The values in the following table are the elastic constant C13 and maximum zone-centre phonon frequency without LO shift of 6 crystals that contain lithium. I obtained them from PET-OMat-S calculations carried out in UPET.

| crystal | C13 (GPa) | max. phonon at Γ, no LO shift (cm⁻¹) |
|---|---|---|
| KLiSnN2 (P-4m2) | 23.94 | 524.1 |
| LiScC2 (P4/nmm) | 24.66 | 1456.0 |
| LiLaNi (P-62m) | 39.01 | 372.6 |
| LiGd2ZnIn2 (P-6m2) | 32.28 | 374.1 |
| LiCu4S4 (P-3m1) | 10.92 | 432.6 |
| LiCdSb (P6_3mc) | 7.76 | 218.7 |

Knowing the maximum zone-centre phonon frequency without LO shift of a crystal in this table tells little about its elastic constant C13. The elastic constant C13 ranges from 7.76 GPa for LiCdSb to 39.01 GPa for LiLaNi.